### Computed maximum shift of a host atom and maximum gap near the Fermi level for point defects in crystals that contain zinc

This table gathers maximum shift of a host atom and maximum gap near the Fermi level for 17 point defects in crystals that contain zinc. All of them came from PBEsol calculations run in SIESTA.

| crystal | crystal structure | defect | max. shift of a host atom (Å) | max. gap near the Fermi level (eV) |
|---|---|---|---|---|
| Zn2Cd2SeS3 | P3m1 | Cd vacancy (next to 1 S and 3 Se), cell of 31 atoms | 0.36 | 1.202 |
| ZnS | wurtzite | F interstitial, cell of 37 atoms | 0.20 | 2.578 |
| Zn3CdO4 | P3m1 | O vacancy (site 1 of 4), cell of 31 atoms | 0.32 | 0.672 |
| ZnBeSe2 | P3m1 | Zn vacancy, cell of 35 atoms | 0.28 | 2.276 |
| MgZn4O5 | R3m | Zn vacancy (site 2 of 4), cell of 29 atoms | 0.18 | 1.133 |
| Zn5HgSe6 | Pm | Zn vacancy (site 1 of 5), cell of 23 atoms | 0.31 | 0.925 |
| ZnHg3Se2S2 | Pmm2 | Se vacancy, cell of 31 atoms | 0.86 | 0.906 |
| MgZn3O4 | Pm-3m | O vacancy (next to 2 Mg and 4 Zn), cell of 31 atoms | 0.10 | 1.497 |
| Zn3BeSeS3 | R3m | Zn-on-Be antisite, cell of 32 atoms | 0.15 | 1.961 |
| InGaZnO4 | R3m | Ag interstitial, cell of 29 atoms | 0.17 | 0.470 |
| MgZnHgTe3 | P3m1 | Hg-on-Zn antisite, cell of 24 atoms | 0.13 | 0.440 |
| Zn3P2S8 | P-4n2 | Zn vacancy (site 1 of 2), cell of 25 atoms | 0.72 | 1.669 |
| Zn3SeS2 | P3m1 | S vacancy (site 1 of 2), cell of 23 atoms | 0.69 | 1.284 |
| Mg3Zn5Se4S4 | Pm | O interstitial, cell of 33 atoms | 0.67 | 1.685 |
| MgZnSe2 | R3m | Se vacancy (next to 3 Mg and 1 Zn), cell of 27 atoms | 0.62 | 1.821 |
| MgZn3S4 | P3m1 | S vacancy (site 1 of 4), +1% biaxial strain in the (0001) plane, cell of 31 atoms | 0.72 | 2.026 |
| MgZnO2 | R3m | O vacancy (next to 3 Mg and 1 Zn), cell of 27 atoms | 0.28 | 2.016 |

The maximum gaps near the Fermi level did not follow the maximum shifts of a host atom in any evident way.